### Bulk modulus, volume per atom and Fermi velocity of crystals of two elements

The table below holds calculated values of bulk modulus, volume per atom and Fermi velocity for 20 crystals of two elements. All of them come from PBEsol runs in VASP.

```
crystal     structure  bulk modulus (GPa)  volume per atom (Å³)  mean Fermi velocity (×10⁵ m/s)
Ni3Ir            Pmm2                 255                11.498                           1.817
NiRh3           P-6m2                 274                12.879                           2.799
GdZn        CsCl type                  62                22.123                           3.403
CrP         NiAs type                 217                11.877                           3.528
ThAl2          P6/mmm                  92                22.809                           4.419
ZnRh        CsCl type                 200                13.170                           4.663
MnCd2          P4/mmm                  62                21.098                           5.110
BaSb2          P6/mmm                  38                34.920                           5.296
Pt2W             Immm                 326                14.969                           5.695
LaAu        CsCl type                  76                25.590                           5.770
HfZn3           Fm-3m                 112                15.445                           5.798
NiSi             Pmmn                 188                11.308                           5.912
AgMo          WC type                 193                15.862                           6.003
CaCd        CsCl type                  36                26.855                           7.032
Al2Ni    antifluorite                 120                14.885                           8.993
NaHg3      Cu3Au type                  30                23.254                           9.832
InSn        NiAs type                  47                28.324                          10.417
Al3Ag          P4/mmm                  93                16.253                          11.103
In2Au       CdI2 type                  53                22.454                          11.241
TeSe           P4/mmm                  50                26.822                          14.680
```

Crystals with a larger volume per atom mostly have a lower bulk modulus. Compare Pt2W with NiSi: Pt2W has the larger volume per atom (14.969 Å³ versus 11.308 Å³) but the higher bulk modulus (326 GPa versus 188 GPa). Crystals that contain nickel (4 of them) reach a mean bulk modulus of 209 GPa, against 105 GPa for the rest. Of all entries, Pt2W reaches the highest bulk modulus (326 GPa), while NaHg3 stays at the lowest (30 GPa).